Calculations with WC in SIESTA provided the lattice parameter a and band gap of the 10 crystals with the rutile structure in the table. Unlike the other columns, the mean atomic mass was derived from the formula.

```
crystal  mean atomic mass (u)  a (Å)  band gap (eV)
MgH2                      8.8   4.46            3.4
RuO2                     44.4   4.48            0.0
VO2                      27.6   4.54            0.0
TiO2                     26.6   4.60            1.8
PdF2                     48.1   4.81            0.0
HfO2                     70.2   4.81            3.8
ZrO2                     41.1   4.85            3.5
CdF2                     50.1   5.04            2.8
RuS2                     55.1   5.32            0.0
RuSe2                    86.3   5.65            0.0
```

In the series TiO2 1.8 eV, ZrO2 3.5 eV, HfO2 3.8 eV, one element is replaced by the next member down its group, and the band gap increases at each step. No clear relation between the band gap and the mean atomic mass is apparent in this table. The mean band gap is 0.0 eV over the 3 entries that contain ruthenium and 2.2 eV over all other entries.